# Densities of crystals that contain germanium

The table below gives the densities of 14 crystals that contain germanium, calculated with revTPSS in VASP 6.6.1. The mean atomic mass is not a calculated result but follows directly from the chemical formula.

| crystal | mean atomic mass (u) | density (g/cm³) |
|---|---|---|
| Ge4Sn3C (R3m) | 82.3 | 5.72 |
| ZrHfGe2O8 (I-4) | 45.2 | 7.12 |
| Ge4Se3S (P4/mmm) | 69.9 | 5.41 |
| CaGe2 (I4/mmm) | 61.8 | 4.76 |
| Ge5Pb (I-4m2) | 95.1 | 6.06 |
| GeSnO4 (I4_1/a) | 42.6 | 6.73 |
| GePbTeS (R3m) | 109.9 | 6.85 |
| CsGeI2Cl (Pmmm) | 99.0 | 4.32 |
| Ni4SiGe3 (Pm) | 60.1 | 8.04 |
| SiGe3 (P6_3mc) | 61.5 | 4.58 |
| HfGeO4 (P-42_1m) | 52.5 | 7.85 |
| Ge8Sn3C (Pm) | 79.1 | 5.55 |
| SiGe (zinc blende) | 50.4 | 3.88 |
| Ge7C (P3m1) | 65.1 | 5.30 |

The density ranges from 3.88 g/cm³ for SiGe up to 8.04 g/cm³ for Ni4SiGe3. The density and the mean atomic mass do not appear to be related in any consistent way here. Averaged over the 3 crystals that contain oxygen, the density is 7.23 g/cm³. For the remaining crystals the average is 5.50 g/cm³.